Computed outward shift of the neighbours and defect formation energy of point defects in crystals that contain zirconium

The table below contains 7 point defects in crystals that contain zirconium. For each of them it gives the outward shift of the neighbours and defect formation energy, which were calculated with PBEsol using VASP 6.6.1.

```
crystal     crystal structure                                               defect  mean outward shift of neighbours (Å)  defect formation energy (eV)
ZrHf2SnO8                Pmmm  O vacancy (next to 2 Hf and 1 Zr), cell of 23 atoms                                −0.002                          6.99
Ba3ZrTi2O9               Cmm2           O vacancy (next to 1 Ti), cell of 29 atoms                                 0.303                          5.67
Zr3CN2                  P-3m1                    C-on-N antisite, cell of 24 atoms                                −0.007                          1.88
ZrHf2NbO8                Amm2                  Zr-on-Hf antisite, cell of 24 atoms                                 0.012                          0.29
ZrHfN2                 P4/nmm                  Hf-on-Zr antisite, cell of 32 atoms                                −0.032                         −0.04
Zr2HfS6                 P-3m1                  Zr-on-Hf antisite, cell of 36 atoms                                 0.014                         −0.15
ZrTi2Pb3O9                 Pm    Zr-on-Ti antisite (5-fold site), cell of 30 atoms                                 0.098                         −0.64
```

Comparing the defect formation energy with the outward shift of the neighbours across the table, no clear pattern appears. The mean outward shift of the neighbours is −0.002 Å for the 4 crystals that contain hafnium and 0.131 Å for all the others. Of all crystals in the table, the O vacancy in Ba3ZrTi2O9 has the largest outward shift of the neighbours (0.303 Å) and the Hf-on-Zr antisite in ZrHfN2 the smallest (−0.032 Å). The defects are neutral, and their energies are for atoms exchanged with the pure elements.